**Crystals of four elements compared by minimum direct gaps**

We calculate the minimum direct gaps of 12 crystals of four elements with AM05 in ABINIT 10.8.3 and collect the values in the table below. All structures were relaxed with PBEsol before these calculations. The formula alone fixes the mean atomic mass, so it is not a calculated result.

| crystal | minimum direct gap (eV) | mean atomic mass (u) |
|---|---|---|
| AlGa3Sb2P2 (Pmm2) | 0.280 | 67.70 |
| Zn3CdTeS3 (P3m1) | 0.240 | 66.54 |
| AlGaInP3 (P3m1) | 1.122 | 50.74 |
| ZrHf2SiO8 (I-4m2) | 4.246 | 50.36 |
| GaInCu2O4 (P-3m1) | 0.943 | 46.95 |
| Mg4TeSeS2 (P3m1) | 1.495 | 45.99 |
| Al4SbAsP2 (Pmm2) | 0.670 | 45.82 |
| Mg2ZnSnO4 (I4mm) | 2.331 | 37.09 |
| LaYSi2O7 (C2) | 4.937 | 36.00 |
| AlGaCu2O4 (P-3m1) | 2.066 | 35.97 |
| YScSi2O7 (C2) | 4.997 | 27.46 |
| ScAlMgO4 (R3m) | 4.408 | 22.89 |

Of all entries, YScSi2O7 reaches the largest minimum direct gap (4.997 eV), while Zn3CdTeS3 stays at the smallest (0.240 eV). The table shows a tendency for the minimum direct gap to decrease as the mean atomic mass increases. ZrHf2SiO8 breaks the pattern relative to Al4SbAsP2. Its mean atomic mass is higher (50.36 u against 45.82 u), and still its minimum direct gap is larger (4.246 eV against 0.670 eV).